Computed basal-plane thermal expansion coefficient at 300 K, entropy at 298 K and Young's modulus for a set of crystals of two elements

Listed below are 9 crystals of two elements together with their basal-plane thermal expansion coefficient at 300 K, entropy at 298 K and Young's modulus. Each value comes from a calculation with PBEsol in VASP.

| crystal | basal-plane thermal expansion coefficient at 300 K (×10⁻⁶/K) | entropy at 298 K (J/(K·mol of atoms)) | Young's modulus (GPa) |
|---|---|---|---|
| BN (wurtzite) | 1.63 | 3.4 | 875 |
| TaN (WC type) | 4.22 | 16.9 | 623 |
| MoC (P6_3/mmc) | 2.85 | 16.8 | 243 |
| NiCu (R-3m) | 10.89 | 28.8 | 218 |
| TiGa3 (I4/mmm) | 13.98 | 32.3 | 201 |
| AlNi (WC type) | 13.80 | 25.4 | 199 |
| CdPt (WC type) | 16.09 | 43.2 | 140 |
| YC2 (I4/mmm) | 13.09 | 19.6 | 117 |
| HgS (wurtzite) | 0.70 | 43.8 | 43 |

The entropy at 298 K and the Young's modulus mostly move in opposite directions. A crystal with a higher entropy at 298 K usually has a lower Young's modulus. Compare TiGa3 and YC2: the entropy at 298 K is higher for TiGa3 (32.3 J/(K·mol of atoms) as opposed to 19.6 J/(K·mol of atoms)), yet the Young's modulus of TiGa3 is higher, at 201 GPa against 117 GPa.